### Density of states near the Fermi level and distance to the site's neighbours of point defects in crystals that contain nickel

This table brings together 14 point defects in crystals that contain nickel and reports their density of states near the Fermi level and distance to the site's neighbours, which we compute with PBEsol in the unnamed plane-wave code.

```
crystal      crystal structure                      defect  DOS within 0.4 eV of the Fermi level (states/eV per atom)  mean distance to neighbours (Å)
CoNiSi4                 P4/nmm  Ge-doped, cell of 48 atoms                                                        0.2                            2.557
Ni8Si3Ge                    Pm  Zn-doped, cell of 24 atoms                                                        0.4                            2.575
TiNiSi                    Pnma  Ge-doped, cell of 24 atoms                                                        0.5                            2.495
AlNi                 CsCl type  Hf-doped, cell of 32 atoms                                                        0.5                            2.675
NiCu2Ag                 P2_1/m                      25% Li                                                        0.6                            2.573
SrNi4O8                   R-3m                      25% Co                                                        0.6                            1.875
Sr2Ni2SiGe                Pmm2  As-doped, cell of 24 atoms                                                        0.8                            2.355
Al2Ni12BiSb               Fmm2  Zn-doped, cell of 32 atoms                                                        0.8                            2.552
CoNiB                     Ima2                      25% Mn                                                        0.9                            2.461
Ti3Ni13                  P-6m2  Co-doped, cell of 48 atoms                                                        1.1                            2.497
Fe8Co5Ni3                 Cmmm  Ga-doped, cell of 32 atoms                                                        1.1                            2.516
FeCoNi                    P3m1  Zn-doped, cell of 27 atoms                                                        1.2                            2.493
Ni6Pt                     R-3m                    4.17% Pd                                                        1.5                            2.539
Ni3Pt2Ru                  C2/m                    8.33% Cu                                                        1.5                            2.629
```

Knowing the distance to the site's neighbours of a crystal here tells little about its density of states near the Fermi level. With almost equal distance to the site's neighbours (2.552 Å for Zn-doped Al2Ni12BiSb, 2.539 Å for Ni6Pt with 4.17% Pd), the two crystals still reach quite different values of density of states near the Fermi level, 0.8 states/eV per atom and 1.5 states/eV per atom. Of the crystals in the table, 4 contain silicon. Their mean density of states near the Fermi level is 0.5 states/eV per atom, against 1.0 states/eV per atom for the remainder.